Calculated density, volume per atom, band gap and formation energy for crystals of space group Pm-3m

Each of the 12 crystals of space group Pm-3m in the table was calculated with PBE+D4 in CP2K 2026.2, and the columns give the density, volume per atom, band gap and formation energy that came out.

\begin{tabular}{lrrrr}
\hline
crystal & density (g/cm³) & volume per atom (Å³) & band gap (eV) & formation energy (eV/atom) \\
\hline
NaLi3Cl4 & 2.094 & 18.40 & 5.82 & -1.941 \\
Na3LiCl4 & 2.108 & 21.44 & 5.17 & -1.927 \\
KAg3Cl4 & 4.489 & 23.33 & 1.12 & -0.875 \\
Ca3BiN & 4.848 & 23.51 & 0.29 & -1.036 \\
Lu4Sb3P & 8.790 & 25.88 & 0.00 & -1.107 \\
Lu4Bi3P & 10.294 & 27.38 & 0.00 & -0.856 \\
CsRb3H4 & 2.913 & 28.02 & 2.48 & -0.250 \\
K3AgCl4 & 2.662 & 28.62 & 1.94 & -1.656 \\
Cs3RbH4 & 3.327 & 30.46 & 1.80 & -0.273 \\
RbNa3Br4 & 3.079 & 31.95 & 3.63 & -1.742 \\
Ba3BiN & 6.054 & 34.83 & 0.00 & -0.800 \\
Rb3NaBr4 & 3.158 & 39.37 & 3.74 & -1.853 \\
\hline
\end{tabular}

Sorted from the highest density to the lowest density, the list starts with Lu4Bi3P at 10.294 g/cm³ and ends with NaLi3Cl4 at 2.094 g/cm³. Most crystals with a larger band gap show a lower density, but this holds as a tendency rather than a rule. Compare Rb3NaBr4 with K3AgCl4. Although Rb3NaBr4 has a larger band gap (3.74 eV versus 1.94 eV), its density is higher (3.158 g/cm³ versus 2.662 g/cm³). If we split the table into the 3 crystals that contain bismuth and the rest, the mean density comes out at 7.065 g/cm³ and 3.624 g/cm³ respectively.